Crystals that contain selenium: minimum direct gaps

For 8 crystals that contain selenium, minimum direct gaps were computed with G0W0@PBE, using VASP, and are collected below. Structures were relaxed beforehand with PBE. Unlike the other columns, the mean atomic mass was not obtained from the calculations. It follows from the formula.

| crystal | minimum direct gap (eV) | mean atomic mass (u) |
|---|---|---|
| CdPbTeSe (P3m1) | 1.86 | 132 |
| Pb2SeS (Pmm2) | 0.91 | 131 |
| HfSe2 (P4_2/nmc) | 0.61 | 112 |
| Zn2TeSe (P3m1) | 1.21 | 84 |
| Rb2Se (antifluorite) | 3.53 | 83 |
| ZnSe (zinc blende) | 2.11 | 72 |
| NaLiSe (half-Heusler) | 4.09 | 36 |
| Li2Se (antifluorite) | 5.02 | 31 |

Set side by side, mean atomic mass and minimum direct gap mostly run against each other, a higher mean atomic mass going with a smaller minimum direct gap. Compared with HfSe2, CdPbTeSe has a higher mean atomic mass, 132 u against 112 u, and nevertheless a larger minimum direct gap, 1.86 eV against 0.61 eV.